Calculations with PBE in CP2K 2026.2 supplied the band gap, mean nearest-neighbour distance and longitudinal speed of sound of the 12 crystals that contain zinc shown in the table. Mean atomic masses in the table follow from the formulas and are not outputs of the calculations.

```
crystal,band gap (eV),mean atomic mass (u),mean nearest-neighbour distance (Å),longitudinal speed of sound (km/s)
YZnGaO4 (R3m),2.171,41.14,2.014,6.46
ZnCdO2 (P3m1),0.000,52.45,2.053,4.78
ZnF2 (rutile),3.410,34.46,2.068,5.40
Zn2SeS (P-4m2),1.441,60.45,2.401,4.75
Zn4TeSeS2 (Pm),0.798,66.53,2.421,4.46
ZnHgS2 (R3m),0.309,82.52,2.424,3.85
Zn2Ge2As3P (C2),0.168,66.47,2.426,4.78
ZnAl2Se4 (I-4),2.139,62.18,2.440,4.22
ZnS (rock salt),0.000,48.72,2.558,5.50
Y4MgZnSe8 (F-43m),0.643,76.93,2.666,4.00
ZnCdHgTe3 (P3m1),0.000,126.86,2.783,3.09
Hf4ZnPt (C2/m),0.000,162.40,2.887,3.86
```

Among the crystals listed, YZnGaO4 has the highest longitudinal speed of sound, at 6.46 km/s, and ZnCdHgTe3 the lowest longitudinal speed of sound, at 3.09 km/s. Crystals with a higher mean atomic mass generally have a lower longitudinal speed of sound. Zn2Ge2As3P has a higher mean atomic mass than Zn2SeS (66.47 u against 60.45 u), yet its longitudinal speed of sound is higher, at 4.78 km/s against 4.75 km/s.